## Defect formation energy and maximum shift of a host atom for a set of oxygen interstitials

Listed below are 15 oxygen interstitials together with their defect formation energy and maximum shift of a host atom, as calculated in MACE at the MACE-MPA-0 level.

\begin{tabular}{lrrrr}
\hline
crystal & crystal structure & defect & defect formation energy (eV) & max. shift of a host atom (Å) \\
\hline
Ti & P6/mmm & O interstitial, cell of 37 atoms & -5.9 & 0.123 \\
LuTiSi & P4/nmm & O interstitial, cell of 25 atoms & -4.1 & 0.244 \\
BaS & rock salt & O interstitial, cell of 33 atoms & -1.2 & 0.279 \\
Au & bcc & O interstitial, cell of 33 atoms & 1.1 & 0.369 \\
Ge & I4\_1/amd & O interstitial, +0.5\% biaxial strain in the (001) plane, cell of 33 atoms & -1.3 & 0.430 \\
BAs & I-4m2 & O interstitial, −0.8\% biaxial strain in the (001) plane, cell of 33 atoms & -0.5 & 0.577 \\
ZnO & Imm2 & O interstitial, −4.5\% biaxial strain in the (110) plane, cell of 33 atoms & 2.0 & 0.582 \\
InN & zinc blende & O interstitial, cell of 33 atoms & 0.5 & 0.620 \\
ZrO2 & Pca2\_1 & O interstitial, cell of 25 atoms & 7.1 & 0.635 \\
Ir3RuO8 & Immm & O interstitial, cell of 25 atoms & 2.8 & 0.658 \\
SrSiO3 & cubic perovskite & O interstitial, cell of 41 atoms & 3.2 & 0.692 \\
Ba2TaBiO6 & Pmm2 & O interstitial, cell of 31 atoms & -1.0 & 0.757 \\
MgZn2O3 & Cm & O interstitial, cell of 37 atoms & 1.2 & 0.793 \\
MgZn2CdO4 & Pm & O interstitial, cell of 33 atoms & 1.2 & 0.818 \\
LaAlO3 & Imma & O interstitial, cell of 41 atoms & 2.3 & 0.866 \\
\hline
\end{tabular}

Of the crystals listed, the O interstitial in LaAlO3 has the largest maximum shift of a host atom (0.866 Å) and the O interstitial in Ti the smallest (0.123 Å). The defect formation energy and the maximum shift of a host atom tend to rise together: a higher defect formation energy mostly goes with a larger maximum shift of a host atom. Compare the O interstitial in ZnO with the O interstitial in Ba2TaBiO6. The defect formation energy is 2.0 eV for the O interstitial in ZnO and −1.0 eV for the O interstitial in Ba2TaBiO6, so the O interstitial in ZnO has the higher defect formation energy, but its maximum shift of a host atom is smaller: 0.582 Å against 0.757 Å. The O interstitial in ZrO2 also departs from the pattern when set against the O interstitial in MgZn2CdO4: its defect formation energy is higher (7.1 eV against 1.2 eV), yet its maximum shift of a host atom is smaller (0.635 Å against 0.818 Å). The mean maximum shift of a host atom is 0.725 Å among the 8 crystals that contain oxygen and 0.377 Å among those that do not. All defects considered here are neutral. Their energies are given for atoms exchanged with the pure elements.